### Calculated mean nearest-neighbour distance and surface energy for films with (001) faces that contain oxygen

Using the chgnet package with CHGNet 0.3.0, we calculated the mean nearest-neighbour distance and surface energy of 11 films with (001) faces that contain oxygen. The table summarises these values.

```json
[
  {"crystal": "CdO(001)", "crystal structure": "P4_2/mnm", "film": "3.6 Å", "mean nearest-neighbour distance (Å)": 2.0806, "surface energy (J/m²)": 0.6},
  {"crystal": "ZrHfO4(001)", "crystal structure": "P2_1/c", "film": "10.7 Å", "mean nearest-neighbour distance (Å)": 2.0232, "surface energy (J/m²)": 1.0},
  {"crystal": "YCrO3(001)", "crystal structure": "Pnma", "film": "5.2 Å", "mean nearest-neighbour distance (Å)": 2.0218, "surface energy (J/m²)": 1.1},
  {"crystal": "ZrO2(001)", "crystal structure": "P2_1/c", "film": "5.3 Å", "mean nearest-neighbour distance (Å)": 2.0114, "surface energy (J/m²)": 0.8},
  {"crystal": "HfNbO4(001)", "crystal structure": "I4_1/a", "film": "7.8 Å", "mean nearest-neighbour distance (Å)": 1.9763, "surface energy (J/m²)": 0.5},
  {"crystal": "MoO2(001)", "crystal structure": "P4_2/mnm", "film": "6.4 Å", "mean nearest-neighbour distance (Å)": 1.9241, "surface energy (J/m²)": 1.0},
  {"crystal": "RuO2(001)", "crystal structure": "rutile", "film": "9.3 Å", "mean nearest-neighbour distance (Å)": 1.9042, "surface energy (J/m²)": 1.2},
  {"crystal": "TaAlO4(001)", "crystal structure": "P2/c", "film": "4.9 Å", "mean nearest-neighbour distance (Å)": 1.8426, "surface energy (J/m²)": 0.9},
  {"crystal": "VO2(001)", "crystal structure": "rutile", "film": "4.3 Å", "mean nearest-neighbour distance (Å)": 1.8224, "surface energy (J/m²)": 1.2},
  {"crystal": "TiGe2O6(001)", "crystal structure": "C2", "film": "17.6 Å", "mean nearest-neighbour distance (Å)": 1.7659, "surface energy (J/m²)": 0.3},
  {"crystal": "HfSiO4(001)", "crystal structure": "I4_1/a", "film": "7.9 Å", "mean nearest-neighbour distance (Å)": 1.7393, "surface energy (J/m²)": 0.7}
]
```

Knowing the mean nearest-neighbour distance of a crystal here tells us little about its surface energy. CdO(001) has the largest mean nearest-neighbour distance of the table, 2.0806 Å. At the other end is HfSiO4(001), with 1.7393 Å.